For 10 point defects in crystals that contain selenium, the outward shift of the neighbours and maximum shift of a host atom below were calculated with PET-OMat-S+D3(BJ) in UPET 0.3.1.

```json
[
  {"crystal": "CdHgTeSe", "crystal structure": "P3m1", "defect": "Hg-on-Se antisite, cell of 36 atoms", "mean outward shift of neighbours (Å)": 0.35, "max. shift of a host atom (Å)": 0.62},
  {"crystal": "WMoSe4", "crystal structure": "P-6m2", "defect": "Mo vacancy, cell of 23 atoms", "mean outward shift of neighbours (Å)": -0.05, "max. shift of a host atom (Å)": 0.05},
  {"crystal": "W2Mo2SeS7", "crystal structure": "Cm", "defect": "S vacancy (site 1 of 7), cell of 23 atoms", "mean outward shift of neighbours (Å)": -0.02, "max. shift of a host atom (Å)": 0.04},
  {"crystal": "Hf2SeS3", "crystal structure": "P3m1", "defect": "S vacancy (site 3 of 3), cell of 23 atoms", "mean outward shift of neighbours (Å)": 0.06, "max. shift of a host atom (Å)": 0.06},
  {"crystal": "ZrHfSe3S", "crystal structure": "P3m1", "defect": "Zr-on-Se antisite (site 2 of 3), cell of 24 atoms", "mean outward shift of neighbours (Å)": 0.00, "max. shift of a host atom (Å)": 0.12},
  {"crystal": "WMoTeSe3", "crystal structure": "P3m1", "defect": "Mo vacancy (next to 3 Se and 3 Te), cell of 35 atoms", "mean outward shift of neighbours (Å)": -0.07, "max. shift of a host atom (Å)": 0.14},
  {"crystal": "Hf3Se5S", "crystal structure": "P3m1", "defect": "S vacancy, cell of 62 atoms", "mean outward shift of neighbours (Å)": 0.30, "max. shift of a host atom (Å)": 0.30},
  {"crystal": "BiSb3Se6", "crystal structure": "R3m", "defect": "Bi-on-Sb antisite (site 3 of 3), cell of 30 atoms", "mean outward shift of neighbours (Å)": 0.06, "max. shift of a host atom (Å)": 0.09},
  {"crystal": "In4Se3S", "crystal structure": "P3m1", "defect": "In vacancy (site 1 of 4), cell of 31 atoms", "mean outward shift of neighbours (Å)": -0.78, "max. shift of a host atom (Å)": 1.35},
  {"crystal": "HfSeS", "crystal structure": "P3m1", "defect": "S vacancy, cell of 26 atoms", "mean outward shift of neighbours (Å)": 0.24, "max. shift of a host atom (Å)": 0.24}
]
```

Knowing the maximum shift of a host atom of a crystal in this table says little about its outward shift of the neighbours. The outward shift of the neighbours is largest for the Hg-on-Se antisite in CdHgTeSe (0.35 Å) and smallest for the In vacancy in In4Se3S (-0.78 Å).